Calculated mean nearest-neighbour distance, band gap and density of crystals that contain arsenic

The table lists the mean nearest-neighbour distance, band gap and density of 14 crystals that contain arsenic, as calculated at the r2SCAN level with the unnamed plane-wave code. Unlike the other quantities, the mean atomic mass follows from the composition alone and was not obtained from the calculations.

```
crystal	mean nearest-neighbour distance (Å)	band gap (eV)	density (g/cm³)	mean atomic mass (u)
Al2InAs3 (P3m1)	2.48	1.379	4.419	65.6
Al2GaTlBAs5 (R3m)	2.37	0.000	5.281	71.3
AlGaIn4As6 (Cm)	2.52	0.504	5.263	83.8
Ga3AlAs4 (Pm-3m)	2.66	0.000	5.939	67.0
AlGa2InAs4 (Amm2)	2.48	0.826	4.989	72.6
K2ZnHgAs2 (P-6m2)	2.89	0.000	4.827	82.3
Nb4As3C (P3m1)	2.50	0.000	7.855	76.1
Ga2In2AsP3 (Cmm2)	2.44	1.037	4.738	67.1
Ga4AsP3 (P3m1)	2.37	1.393	4.447	55.8
Ba8As4H2O (I4/mmm)	2.84	0.990	5.056	94.4
Al2InAsN4 (P-42m)	1.97	0.000	4.872	37.5
GaInAsP (P3m1)	2.48	0.288	4.974	72.6
Ga3SbAs2 (I-4m2)	2.50	0.458	5.386	80.1
Al5As2PN2 (R3m)	2.12	0.000	3.360	34.4
```

The mean nearest-neighbour distance ranges from 1.97 Å for Al2InAsN4 to 2.89 Å for K2ZnHgAs2. Crystals with a larger mean nearest-neighbour distance tend to have a higher mean atomic mass as well. A departure from this tendency is seen for Ga3AlAs4 and AlGa2InAs4. Although the mean nearest-neighbour distance of Ga3AlAs4 (2.66 Å) is larger than that of AlGa2InAs4 (2.48 Å), its mean atomic mass is lower, at 67.0 u against 72.6 u.